For 16 crystals that contain potassium, the volume per atom and minimum direct gap given here were obtained from calculations with r2SCAN, performed in VASP 6.6.1.

| crystal | structure | volume per atom (Å³) | minimum direct gap (eV) |
|---|---|---|---|
| K2NbBiO6 | Fm-3m | 13.83 | 0.75 |
| K4MgAsP | R3m | 37.72 | 0.92 |
| KTaCu2Se4 | Ama2 | 26.28 | 1.91 |
| KTaS3 | R3m | 23.44 | 2.00 |
| KLaTi2O6 | I-42m | 11.90 | 2.35 |
| KScHf2O6 | P4/mmm | 13.12 | 2.51 |
| KYTi2O6 | P4/mmm | 11.57 | 2.53 |
| K2InBO4 | F-43m | 15.93 | 2.69 |
| RbKS | P4/nmm | 33.61 | 2.69 |
| KYMgH6 | P3m1 | 10.67 | 2.78 |
| K2GePbO4 | C2 | 17.61 | 3.43 |
| KScHf2O6 | I-42m | 12.54 | 3.63 |
| CsKSnH6O6 | R3 | 11.65 | 4.36 |
| K2CdSe2O6 | R-3m | 16.19 | 4.66 |
| K2SeOF4 | Cmcm | 16.14 | 5.68 |
| K3InF6 | Fm-3m | 18.60 | 6.28 |

In the present set, the volume per atom offers no clear indication of the minimum direct gap. Although the volume per atom of K2InBO4 (15.93 Å³) is close to that of K2SeOF4 (16.14 Å³), the two crystals differ markedly in minimum direct gap: 2.69 eV against 5.68 eV.